For 13 crystals of space group Cmmm, the mean nearest-neighbour distance, density and degree of spin polarisation near the Fermi level are given in the following table. The values were obtained from calculations with PBE in VASP 6.6.1.

```
crystal    mean nearest-neighbour distance (Å)  density (g/cm³)  degree of spin polarisation (%)
FeCoPt2                                 2.6814            15.22                            58.61
CoCu                                    2.4465             8.80                            67.12
MnWO4                                   1.9615             7.41                            50.75
Fe4Co3Pd                                2.4743             8.66                            71.03
MnRu                                    2.5563             9.57                            41.05
NbRuO4                                  2.0135             6.23                            44.59
CoNiPd2                                 2.6417            10.33                            77.04
CdFe4PbB4                               2.1077             8.70                             0.69
NbCrS2O2                                2.1344             4.61                            43.18
FeCoPd2                                 2.6755            10.00                            70.59
MnPtO4                                  1.9327             8.36                            32.65
TaCrS2O2                                2.1434             6.26                            54.91
TbNi4Si                                 2.4498             8.53                            56.83
```

Of all crystals in the table, CoNiPd2 has the highest degree of spin polarisation near the Fermi level, 77.04 %, while CdFe4PbB4 has the lowest degree of spin polarisation near the Fermi level, 0.69 %. A larger mean nearest-neighbour distance mostly goes with a higher degree of spin polarisation near the Fermi level in this table, but not in every case. Not all crystals follow the trend, as MnRu and TaCrS2O2 show. The mean nearest-neighbour distance is larger for MnRu (2.5563 Å versus 2.1434 Å), but the degree of spin polarisation near the Fermi level of MnRu, 41.05 %, is lower than that of TaCrS2O2, 54.91 %.

With PBE, the volume is usually overestimated slightly. As a result, the density is usually slightly too low. Some of the crystals considered here exist only on paper, and calculations of this kind cannot show whether all of them can be made.